Here are 7 crystals with the cubic perovskite structure with their lattice parameters a. The values come from PBE calculations run in VASP 6.6.1. No calculation is behind the mean atomic mass. It is read off the formula.

\begin{tabular}{lrr}
\hline
crystal & mean atomic mass (u) & a (Å) \\
\hline
KAlPb3 & 138 & 5.96 \\
SnAsTe3 & 115 & 5.49 \\
ZrHfS3 & 73 & 4.86 \\
IrRuSi3 & 76 & 4.50 \\
TlSnH3 & 65 & 4.22 \\
BaTiH3 & 38 & 4.12 \\
LiNbO3 & 30 & 3.95 \\
\hline
\end{tabular}

- Crystals with a higher mean atomic mass mostly have a larger lattice parameter a as well, though not in every case.
- This does not hold for IrRuSi3 and ZrHfS3, though: the mean atomic mass of IrRuSi3 is higher (76 u compared with 73 u), yet its lattice parameter a is smaller than that of ZrHfS3 (4.50 Å compared with 4.86 Å).
- The largest lattice parameter a belongs to KAlPb3 (5.96 Å), the smallest to LiNbO3 (3.95 Å).